### Computed density and density of states at the Fermi level for crystals that contain aluminium

Calculations with PBE in VASP gave the density and density of states at the Fermi level of 13 crystals that contain aluminium, which are collected in the table below.

<table>
<tr><th>crystal</th><th>density (g/cm³)</th><th>DOS at the Fermi level (states/eV per atom)</th></tr>
<tr><td>AlGaPN (Pmm2)</td><td>3.792</td><td>0.03</td></tr>
<tr><td>AlInCu2Pt2 (P-6m2)</td><td>12.156</td><td>0.30</td></tr>
<tr><td>AlCu7 (P2/m)</td><td>7.943</td><td>0.32</td></tr>
<tr><td>TiAl6Mo (P4/mmm)</td><td>4.114</td><td>0.34</td></tr>
<tr><td>ZnAlCuP2 (Pmmm)</td><td>3.965</td><td>0.40</td></tr>
<tr><td>AlCuIr (P3m1)</td><td>11.264</td><td>0.40</td></tr>
<tr><td>ZnAlCuAs2 (Pmmm)</td><td>5.026</td><td>0.45</td></tr>
<tr><td>Zr4Al2CO (P-3m1)</td><td>5.504</td><td>0.47</td></tr>
<tr><td>AlInCo2Cu2 (P-6m2)</td><td>7.928</td><td>0.52</td></tr>
<tr><td>V4Al2CO (P-3m1)</td><td>5.021</td><td>0.60</td></tr>
<tr><td>AlRu3W3Si2 (P-62m)</td><td>11.891</td><td>0.70</td></tr>
<tr><td>Al2Mo4CO (P-3m1)</td><td>7.341</td><td>0.80</td></tr>
<tr><td>ZrMnAlCo (F-43m)</td><td>6.843</td><td>1.32</td></tr>
</table>

The density of states at the Fermi level ranged from 0.03 states/eV per atom for AlGaPN to 1.32 states/eV per atom for ZrMnAlCo. Knowing the density of states at the Fermi level of a crystal in this table gave little indication of its density.